I ran SevenNet-l3i5 calculations in SevenNet for 18 crystals that contain selenium, and the table gives the resulting minimum optical phonon frequency and Young's modulus.

| crystal | min. optical phonon at Γ (cm⁻¹) | Young's modulus (GPa) |
|---|---|---|
| LaAlSe3 (cubic perovskite) | -86.01 | 98.49 |
| Pb2SeS (C2/m) | 18.06 | 59.09 |
| Mn2NiSe4 (spinel) | 88.73 | 55.58 |
| ZnHgTeSe (P3m1) | 28.96 | 38.18 |
| Zn2CdHg3Se6 (P3m1) | 17.43 | 38.75 |
| Rh3Ge2Se2 (R-3m) | -106.05 | 79.53 |
| ZnGeSeC (I2_12_12_1) | 91.77 | 100.05 |
| Cd4TeSeS2 (Cm) | 30.86 | 37.33 |
| Ge2SnTeSe2 (P-3m1) | -75.77 | 74.09 |
| Al3GaSe6 (R-3) | 65.70 | 57.64 |
| Mn4SeS3 (P3m1) | 38.15 | 37.74 |
| Cd2HgSe2S (I-4m2) | 28.82 | 38.60 |
| CdSe (wurtzite) | 33.79 | 36.06 |
| SrCaSn2Se6 (Fm-3m) | -141.16 | 42.10 |
| Zn5Hg2SeS6 (R3m) | 19.29 | 55.49 |
| Zn4TeSe3 (P3m1) | 32.23 | 49.48 |
| MgZnSe2 (Cmmm) | 24.70 | 32.64 |
| Sn6Se5S (P2/m) | -57.76 | 56.45 |

ZnGeSeC had the highest minimum optical phonon frequency in the table (91.77 cm⁻¹), and SrCaSn2Se6 had the lowest minimum optical phonon frequency (-141.16 cm⁻¹). I could not see any clear link between the minimum optical phonon frequency and the Young's modulus in these results.

We read each negative value in the phonon frequencies as an imaginary frequency. Its presence meant the structure was unstable in the form we had. Whether all of these crystals can be made was not something the calculations could show, and a few exist only on paper.